### Exercise: maximum gap near the Fermi level and substitution energy for a set of bromine-doped crystals

For this exercise we take 9 bromine-doped crystals and tabulate their maximum gap near the Fermi level and substitution energy. Every value was calculated with r2SCAN, using VASP.

| crystal | crystal structure | defect | max. gap near the Fermi level (eV) | substitution energy (eV) |
|---|---|---|---|---|
| Lu2TaNbO8 | P2 | Br-doped, cell of 24 atoms | 3.2 | 6.5 |
| Mg3TeSeS | Imm2 | Br-doped, cell of 30 atoms | 2.4 | 2.0 |
| Mg2Cd3Te3Se2 | Cm | Br-doped, cell of 30 atoms | 1.5 | 0.6 |
| GaP | zinc blende | Br-doped, cell of 32 atoms | 1.4 | 2.8 |
| CuCSN | R3m | Br-doped, cell of 32 atoms | 1.3 | 3.4 |
| SnS | Pnma | Br-doped, cell of 32 atoms | 1.0 | 0.6 |
| In2S3 | R-3c | Br-doped, cell of 30 atoms | 0.8 | 0.4 |
| Cu2AgPS4 | Pmn2_1 | Br-doped, cell of 32 atoms | 0.8 | 0.9 |
| MgHgSe2 | R3m | Br-doped, cell of 28 atoms | 0.5 | 0.4 |

Of all the crystals listed, Br-doped Lu2TaNbO8 has the largest maximum gap near the Fermi level (3.2 eV) and Br-doped MgHgSe2 the smallest (0.5 eV). The maximum gap near the Fermi level and the substitution energy broadly rise together: the crystals with a larger maximum gap near the Fermi level are, for the most part, those with a higher substitution energy. This does not hold for every pair. Although the maximum gap near the Fermi level of Br-doped Mg3TeSeS (2.4 eV) is larger than that of Br-doped CuCSN (1.3 eV), the substitution energy of Br-doped Mg3TeSeS is lower: 2.0 eV against 3.4 eV.

The defects are neutral, and their energies are for atoms exchanged with the pure elements.